The table lists the distance to the site's neighbours and change in volume per atom of 10 point defects in crystals that contain indium. All values were calculated with PBEsol in VASP 6.6.1.

```json
[
  {"crystal": "SrInAs", "crystal structure": "P3m1", "defect": "16.7% Na", "mean distance to neighbours (Å)": 3.041, "change in volume (%)": -1.7},
  {"crystal": "GaIn7Sb7As", "crystal structure": "Cm", "defect": "Te-doped, cell of 32 atoms", "mean distance to neighbours (Å)": 2.926, "change in volume (%)": 1.0},
  {"crystal": "AlInSbAs", "crystal structure": "Pm", "defect": "Pb-doped, cell of 32 atoms", "mean distance to neighbours (Å)": 2.856, "change in volume (%)": 2.3},
  {"crystal": "CuInS2", "crystal structure": "I-42d", "defect": "Pb-doped, cell of 32 atoms", "mean distance to neighbours (Å)": 2.777, "change in volume (%)": 5.2},
  {"crystal": "AlGa2InAs4", "crystal structure": "P3m1", "defect": "25% Sn", "mean distance to neighbours (Å)": 2.690, "change in volume (%)": 4.1},
  {"crystal": "AlInAs2", "crystal structure": "R3m", "defect": "Sn-doped, cell of 32 atoms", "mean distance to neighbours (Å)": 2.684, "change in volume (%)": 2.1},
  {"crystal": "InAs", "crystal structure": "I-4m2", "defect": "25% Cd, −3% biaxial strain in the (001) plane", "mean distance to neighbours (Å)": 2.604, "change in volume (%)": 0.0},
  {"crystal": "Ga2InP3", "crystal structure": "Cm", "defect": "8.33% Zn", "mean distance to neighbours (Å)": 2.357, "change in volume (%)": -0.4},
  {"crystal": "Sc3InN4", "crystal structure": "R-3m", "defect": "25% O", "mean distance to neighbours (Å)": 2.346, "change in volume (%)": 0.5},
  {"crystal": "V2InC", "crystal structure": "P6_3/mmc", "defect": "12.5% Cl, +1.5% biaxial strain in the (0001) plane", "mean distance to neighbours (Å)": 2.198, "change in volume (%)": 1.0}
]
```

SrInAs with 16.7% Na has the largest distance to the site's neighbours in the table, at 3.041 Å. V2InC with 12.5% Cl has the smallest, at 2.198 Å. In this set, the change in volume per atom does not follow the distance to the site's neighbours in any clear way.